**Crystals that contain sulfur: effective hole mass, band gap and effective electron mass**

The table below lists the effective hole mass, band gap and effective electron mass of 12 crystals that contain sulfur. All values were calculated with PBEsol using VASP 6.6.1.

```
crystal    structure  hole mass (mₑ)  band gap (eV)  electron mass (mₑ)
ZnCd2S3           C2             0.3            1.3                0.13
CaZn3S4         P3m1             0.6            1.9                0.19
GaInSeS       Pmn2_1             0.4            0.9                0.21
LiGaSeS       Pmn2_1             0.8            0.7                0.25
Mg4TeS3        Pm-3m             0.4            1.8                0.29
Mg2PbS3        P-3m1             0.4            1.2                0.37
Sr4TeS3        Pm-3m             0.4            2.0                0.37
BiSbS3            Cc             0.7            0.5                0.40
Ba3La2S6      I4/mmm             0.7            2.1                0.45
Pb4TeSO10         Cm             1.6            1.3                0.52
Li2HSCl         Imma             1.3            3.7                0.59
BaWS4         I4_1/a             1.2            1.4                1.30
```

The effective hole mass of Pb4TeSO10, 1.6 mₑ, is the largest in the table, while that of ZnCd2S3, 0.3 mₑ, is the smallest. If we compare the effective hole mass with the effective electron mass, we see a general tendency for a larger effective hole mass to come with a larger effective electron mass.

The tendency is not without exceptions. Compare CaZn3S4 with Mg4TeS3: the effective hole mass of CaZn3S4, 0.6 mₑ, is larger than the 0.4 mₑ of Mg4TeS3, and yet the effective electron mass of CaZn3S4, 0.19 mₑ, is smaller than that of Mg4TeS3, 0.29 mₑ. LiGaSeS and Mg2PbS3 also go against the tendency. LiGaSeS has the larger effective hole mass of the two, 0.8 mₑ compared with 0.4 mₑ, but its effective electron mass of 0.25 mₑ is smaller than the 0.37 mₑ of Mg2PbS3.